Table of computed electronic permittivity and Debye temperature for crystals of space group C2/m

For 14 crystals of space group C2/m, the table reports the electronic permittivity and Debye temperature. All entries come from PBEsol calculations that we run in Quantum ESPRESSO 7.5.

| crystal | electronic relative permittivity | elastic Debye temperature (K) |
|---|---|---|
| ZrIn2F6 | 3.336 | 165.3 |
| K3La2YTe6 | 6.667 | 185.1 |
| K3LaY2Te6 | 6.815 | 193.3 |
| Sr2SiCN4 | 4.015 | 295.4 |
| Na3Li3Br2Cl4 | 2.919 | 298.8 |
| Ca2CdC3N6 | 3.817 | 355.9 |
| Ca2MgC3N6 | 3.465 | 441.0 |
| In2Si2O7 | 3.495 | 516.9 |
| ScInN2 | 9.610 | 606.8 |
| ScAlN2 | 8.116 | 703.8 |
| Li2HF | 2.783 | 835.9 |
| Al2O3 | 3.209 | 836.2 |
| YSc2Al3N6 | 8.030 | 843.7 |
| ScAl5N6 | 5.997 | 1099.7 |

Of all entries, ScInN2 shows the highest electronic permittivity, at 9.610, while Li2HF shows the lowest electronic permittivity, at 2.783. The entries do not reveal a consistent dependence of the electronic permittivity on the Debye temperature.

The 4 crystals that contain scandium have a mean electronic permittivity of 7.938, and the remaining ones a mean electronic permittivity of 4.052. Li2HF and YSc2Al3N6 show that a similar Debye temperature (835.9 K, 843.7 K) does not imply a similar electronic permittivity (2.783, 8.030).